**A table of mean nearest-neighbour distance, density and band gap for crystals that contain indium**

We begin with a table of 9 crystals that contain indium. It shows the mean nearest-neighbour distance, density and band gap of each crystal, calculated in GPAW with r2SCAN.

| crystal | mean nearest-neighbour distance (Å) | density (g/cm³) | band gap (eV) |
|---|---|---|---|
| InCdSbS (R3m) | 2.624 | 5.228 | 0.000 |
| GaIn2Sb2As (P3m1) | 2.656 | 5.572 | 0.000 |
| InCuPdBi (P3m1) | 2.692 | 9.975 | 0.000 |
| GaIn3Te2Se2 (F222) | 2.883 | 5.787 | 0.193 |
| AlIn5N6 (P-4m2) | 2.101 | 6.496 | 0.294 |
| Al2In2SbAs3 (Amm2) | 2.548 | 4.840 | 0.347 |
| Cs2InAgBr6 (Fm-3m) | 2.956 | 4.738 | 0.733 |
| AlGaIn2As4 (Pmm2) | 2.516 | 5.093 | 0.750 |
| InI (P6_3/mmc) | 3.419 | 3.808 | 2.349 |

There is a general tendency for the density to be lower where the band gap is larger. Not every crystal fits this picture. For AlIn5N6 the band gap is 0.294 eV, which is larger than the 0.000 eV of InCdSbS, but for InCdSbS the density is 5.228 g/cm³, and that of AlIn5N6, 6.496 g/cm³, is higher.